Point defects in crystals that contain oxygen: maximum atomic spin moment and gap between filled and empty levels

The table below lists the maximum atomic spin moment and gap between filled and empty levels of 14 point defects in crystals that contain oxygen, all calculated with r2SCAN+rVV10 in the unnamed plane-wave code. Before these calculations, all structures had been relaxed with r2SCAN.

```
crystal,crystal structure,defect,max. spin moment of an atom (μB),gap between filled and empty levels (eV)
YScTa2O8,P2,"Zr-doped, cell of 48 atoms",0.06,0.000
Y2Si2O7,P2_1/m,"Ga-doped, cell of 44 atoms",0.14,0.000
AlHO2,Pa-3,"P-doped, cell of 32 atoms",0.18,1.522
CaMo2PbO8,I-4,"H interstitial, cell of 25 atoms",0.41,0.860
MgO,wurtzite,2.78% N,0.61,1.391
Ba2TiPbO6,P4mm,"Ba vacancy, cell of 29 atoms",0.62,0.415
SiGe3O8,C2/m,"Si vacancy, cell of 47 atoms",0.64,0.305
ZrTi3O8,Pm,"Ti interstitial, cell of 25 atoms",0.68,0.259
GeNi2O4,spinel,"Li-doped, cell of 28 atoms",1.64,0.000
LiLa2FeO6,R-3,"F-doped, cell of 40 atoms",2.40,0.000
MnHO2,P2_1/c,"N-doped, cell of 32 atoms",3.24,0.633
BiFeO3,R3c,"Fe vacancy, cell of 39 atoms",3.77,0.562
MnAlO3,P-1,"F-doped, cell of 30 atoms",3.95,0.609
MnSnO3,R-3,"Sn-on-Mn antisite, cell of 40 atoms",4.15,1.196
```

MgO with 2.78% N and the Ba vacancy in Ba2TiPbO6 are close in maximum atomic spin moment (0.61 μB compared with 0.62 μB) while their gap between filled and empty levels values, 1.391 eV and 0.415 eV, are well apart. Comparing the maximum atomic spin moment with the gap between filled and empty levels row by row, no consistent pattern shows up.